Computed shear modulus, mean nearest-neighbour distance and elastic constant C44 for crystals of space group F-43m

The table lists the shear modulus, mean nearest-neighbour distance and elastic constant C44 of 13 crystals of space group F-43m, calculated with MACE-MPA-0+D3(BJ) in MACE 0.3.16.

| crystal | shear modulus (GPa) | mean nearest-neighbour distance (Å) | C44 (GPa) |
|---|---|---|---|
| TiMnIrGe | 87 | 2.5939 | 119.63 |
| Mg4SiGeO8 | 106 | 1.8260 | 116.07 |
| ZnAl4CdO8 | 77 | 1.9404 | 113.67 |
| BaTaSbO6 | 110 | 2.0908 | 93.57 |
| ZnGa4CdO8 | 60 | 2.0137 | 88.54 |
| MgSc4ZnO8 | 72 | 2.0526 | 88.45 |
| MgZnFeH6 | 60 | 1.6968 | 61.92 |
| ZnIn4CdO8 | 49 | 2.1397 | 61.55 |
| ZrSiO4 | 15 | 1.6885 | 19.24 |
| SrMgFeH6 | 28 | 1.7697 | 18.19 |
| AlInBi2 | 9 | 2.7967 | 13.54 |
| ZnWO4 | 8 | 1.8284 | 11.22 |
| CaSO4 | 4 | 1.5970 | 6.68 |

As a tendency, crystals with a higher shear modulus also showed a higher elastic constant C44. BaTaSbO6 and TiMnIrGe went against this. BaTaSbO6 had the higher shear modulus, 110 GPa against 87 GPa, but its elastic constant C44, 93.57 GPa, was lower than the 119.63 GPa of TiMnIrGe.

In the series ZnAl4CdO8 77 GPa, ZnGa4CdO8 60 GPa, ZnIn4CdO8 49 GPa, where one element moved down its group, the shear modulus fell at each step. BaTaSbO6 had the highest shear modulus, 110 GPa, and CaSO4 the lowest, 4 GPa.